Computed volume per atom, density and band gap across crystals of space group Imm2

The volume per atom, density and band gap of 16 crystals of space group Imm2 follow, all computed in VASP with PBEsol. These calculations do not show whether all of these crystals can be made. Some exist only on paper.

```
crystal      volume per atom (Å³)  density (g/cm³)  band gap (eV)
GaInTeS2                    28.02            4.460           1.72
Zn5Te2Se2S                  23.85            5.376           0.98
Hf3Ge3N8                    11.85            8.662           0.85
AlIn4AsP4                   24.84            4.580           0.73
CsKAgBiI5Br                 40.94            4.881           0.67
AlIn2N3                     13.61            6.072           0.54
Cd3Te2S                     30.76            5.619           0.49
CrW2TeO12                   13.31            5.764           0.40
Al3P2N                      16.45            2.640           0.22
Ta3Nb2Si4C                  15.32            9.243           0.00
In3SbN2                     20.18            6.779           0.00
Zr2Hf2CN3                   11.80           10.439           0.00
HfNbW2Mo2                   17.33           13.271           0.00
CoAg3                       15.21           10.444           0.00
Au2GeTe3                    29.84            7.879           0.00
HfNbWN3                     10.68           12.887           0.00
```

Sorting by band gap roughly reverses the order by density: the larger the band gap, the lower the density, on the whole. Not every pair follows the rule. The band gap of Hf3Ge3N8 is larger than that of Al3P2N, 0.85 eV against 0.22 eV, yet its density, 8.662 g/cm³, is higher than that of Al3P2N, 2.640 g/cm³. Averaged over the 3 crystals that contain sulfur, the band gap is 1.06 eV. The others average 0.26 eV.